**Crystals that contain lanthanum: band gap, elastic constant C12 and elastic constant C13**

Let us work through a set of 7 crystals that contain lanthanum. Their band gap, elastic constant C12 and elastic constant C13 were calculated with the unnamed code at the PBEsol level and are listed below. Keep in mind that PBEsol tends to give band gaps that are smaller than measured values.

| crystal | structure | band gap (eV) | C12 (GPa) | C13 (GPa) |
|---|---|---|---|---|
| LaYAl2O6 | P4/mmm | 3.093 | 133.40 | 125.8 |
| La2MnCdO6 | R-3 | 1.853 | 126.67 | 91.4 |
| La2TeS2 | P-3m1 | 1.764 | 53.17 | 42.1 |
| LaTeF | P6_3mc | 1.455 | 46.12 | 28.9 |
| LaScIn2O6 | P-6m2 | 1.085 | 171.31 | 76.4 |
| La2BiTe | I4_1/amd | 0.000 | 11.37 | 11.8 |
| LaNiBP | P4/nmm | 0.000 | 98.32 | 49.9 |

If we pick out the 3 crystals that contain oxygen, their mean band gap is 2.010 eV, compared with 0.805 eV for the remaining ones. Comparing the columns, crystals with a higher elastic constant C13 mostly have a larger band gap as well. A departure from this is found for LaScIn2O6 and La2TeS2. Although the elastic constant C13 of LaScIn2O6 is higher (76.4 GPa versus 42.1 GPa), its band gap is smaller (1.085 eV versus 1.764 eV).